# Computed electron affinity and surface energy for films with (11-20) faces

Below are calculated values for 15 films with (11-20) faces. The table gives the electron affinity and surface energy, computed with r2SCAN in the unnamed code.

```
crystal             crystal structure    film  electron affinity (eV)  surface energy (J/m²)
AlGa2AsP2(11-20)                 P3m1   3.9 Å                   3.636                  0.691
Al5As3P2(11-20)                   R3m   8.0 Å                   4.181                  0.898
In3AsP2(11-20)                   P3m1   8.5 Å                   3.890                  0.646
Zn2Cd2SeS3(11-20)                 R3m  10.0 Å                   3.978                  0.422
Si3Ge4C(11-20)                    R3m   7.5 Å                   4.779                  0.849
Al2GaAs2P(11-20)                 P3m1   4.0 Å                   3.611                  0.681
CdCN2(11-20)                     R-3m  12.3 Å                   2.541                  0.571
GaCuO2(11-20)                    R-3m   4.5 Å                   3.857                  1.264
YAlO3(11-20)                     R-3c   5.3 Å                   1.934                  1.400
Cd3Hg2Se2S3(11-20)                R3m   8.6 Å                   4.464                  0.310
MgZn3O4(11-20)                    R3m   8.1 Å                   3.806                  1.242
MgZn4SeS4(11-20)                  R3m   5.8 Å                   3.196                  0.561
ZnCdTe2(11-20)                   P3m1  11.0 Å                   3.483                  0.221
CaCu2S2(11-20)                  P-3m1   7.7 Å                   2.417                  0.664
ZnS(11-20)                   wurtzite   3.8 Å                   2.905                  0.420
```

The surface energy ranges from 0.221 J/m² for ZnCdTe2(11-20) to 1.400 J/m² for YAlO3(11-20). In this table, the electron affinity and the surface energy show no clear relation. A similar electron affinity does not mean a similar surface energy. In3AsP2(11-20) has 3.890 eV and GaCuO2(11-20) has 3.857 eV, but their surface energies are 0.646 J/m² and 1.264 J/m². Of the crystals in the table, 3 contain oxygen. They average 1.302 J/m² in surface energy. The remaining crystals average 0.578 J/m².